## Calculated mean nearest-neighbour distance, surface energy and work function for films that contain lanthanum

For 14 films that contain lanthanum the table gives mean nearest-neighbour distance, surface energy and work function. The numbers were calculated with PBEsol, run in VASP.

| crystal | crystal structure | film | mean nearest-neighbour distance (Å) | surface energy (J/m²) | work function (eV) |
|---|---|---|---|---|---|
| LaS(001) | rock salt | 17.4 Å | 2.85 | 0.68 | 2.216 |
| LaSe(110) | rock salt | 10.6 Å | 2.95 | 1.01 | 2.474 |
| LaAu(010) | Cmcm | 22.7 Å | 3.10 | 0.81 | 2.747 |
| La2Bi(100) | I4/mmm | 6.9 Å | 3.31 | 0.91 | 2.882 |
| LaTe(110) | rock salt | 9.0 Å | 3.13 | 0.82 | 2.937 |
| LaTiSi2(100) | Pmn2_1 | 3.7 Å | 2.55 | 1.34 | 3.091 |
| NaLaZn2Ag2(010) | Cm | 9.3 Å | 2.74 | 0.90 | 3.482 |
| LaCo2B2(100) | I4/mmm | 3.6 Å | 2.07 | 2.43 | 3.549 |
| LaAsTe(010) | Pnma | 6.2 Å | 2.91 | 1.05 | 3.917 |
| LaIrSi3(100) | I4mm | 6.4 Å | 2.51 | 1.44 | 4.079 |
| LaCuSb2(100) | P4/nmm | 4.3 Å | 2.75 | 0.89 | 4.105 |
| LaB6(111) | Pm-3m | 9.5 Å | 1.83 | 1.78 | 4.154 |
| LaPd2Sb2(100) | P4/nmm | 4.6 Å | 2.70 | 0.81 | 4.313 |
| LaCo2P2(101) | I4/mmm | 3.5 Å | 2.29 | 1.57 | 4.526 |

Crystals with a larger work function tend to have a smaller mean nearest-neighbour distance, though not in every case. Take LaTe(110) and LaS(001): the work function is larger for LaTe(110) (2.937 eV against 2.216 eV), but the mean nearest-neighbour distance is larger (3.13 Å against 2.85 Å). Looking at mean nearest-neighbour distance, the range runs from 1.83 Å for LaB6(111) up to 3.31 Å for La2Bi(100).